Crystals that contain arsenic, calculated densities of states near the Fermi level

For 9 crystals that contain arsenic, the densities of states near the Fermi level were calculated with optB88-vdW using SIESTA. The results are given below. Structural relaxation preceded these calculations and was carried out with PBEsol. Unlike the other columns, the mean atomic mass follows directly from the formula.

```
crystal    structure  mean atomic mass (u)  DOS within 0.2 eV of the Fermi level (states/eV per atom)
Ta2AsP          Imm2                   117                                                       0.13
TaNbAsP         Imm2                    95                                                       0.16
GaSb3As4        P3m1                    92                                                       0.29
Ga3SbAsP        P3m1                    73                                                       0.03
Y2GaBAs4          Pm                    70                                                       0.15
Ca3TaAs2C      P-6m2                    66                                                       0.55
ZrCuSiAs      P4/nmm                    64                                                       0.17
Ca3TiAs2C      P-6m2                    47                                                       0.57
Al2AsP          Imm2                    40                                                       0.35
```

- Ca3TiAs2C shows the highest density of states near the Fermi level, 0.57 states/eV per atom, while Ga3SbAsP shows the lowest density of states near the Fermi level, 0.03 states/eV per atom.
- Crystals with a higher density of states near the Fermi level tend to have a lower mean atomic mass.
- The tendency does not hold for TaNbAsP and Ga3SbAsP. Although TaNbAsP has the higher density of states near the Fermi level, 0.16 states/eV per atom compared with 0.03 states/eV per atom, its mean atomic mass of 95 u is higher than the 73 u of Ga3SbAsP.
- Likewise, GaSb3As4 has a higher density of states near the Fermi level than Y2GaBAs4 (0.29 states/eV per atom and 0.15 states/eV per atom, respectively), while the mean atomic mass of GaSb3As4 (92 u) is higher than that of Y2GaBAs4 (70 u).
- The mean density of states near the Fermi level is 0.17 states/eV per atom among the 4 crystals that contain phosphorus and 0.35 states/eV per atom among the others.